## Computed lattice parameter c, estimated Vickers hardness and lattice parameter b for crystals of space group Amm2 that contain phosphorus

The lattice parameter c, estimated Vickers hardness and lattice parameter b of 6 crystals of space group Amm2 that contain phosphorus fill the table below. None of these numbers is measured. MACE computes them all with MACE-MPA-0+D3(BJ).

| crystal | c (Å) | estimated Vickers hardness (GPa) | b (Å) |
|---|---|---|---|
| Al4AsP3 | 10.99 | 6.24 | 7.7703 |
| Ga4AsP3 | 11.02 | 6.21 | 7.7865 |
| GaIn3P4 | 11.64 | 4.80 | 8.2162 |
| GaIn3As2P2 | 11.82 | 3.89 | 8.3410 |
| In4AsP3 | 11.93 | 3.90 | 8.4387 |
| GaIn3As3P | 11.97 | 3.52 | 8.4392 |

Al4AsP3 has the highest estimated Vickers hardness in the table, 6.24 GPa, while GaIn3As3P has the lowest, 3.52 GPa. The table shows an opposing tendency: a higher estimated Vickers hardness usually goes with a smaller lattice parameter b. With an estimated Vickers hardness of 3.90 GPa, In4AsP3 outranks GaIn3As2P2 at 3.89 GPa. Its lattice parameter b, however, comes out larger: 8.4387 Å for In4AsP3 against 8.3410 Å for GaIn3As2P2. The series Al4AsP3 6.24 GPa, Ga4AsP3 6.21 GPa, In4AsP3 3.90 GPa changes a single element down its group, and the estimated Vickers hardness decreases throughout.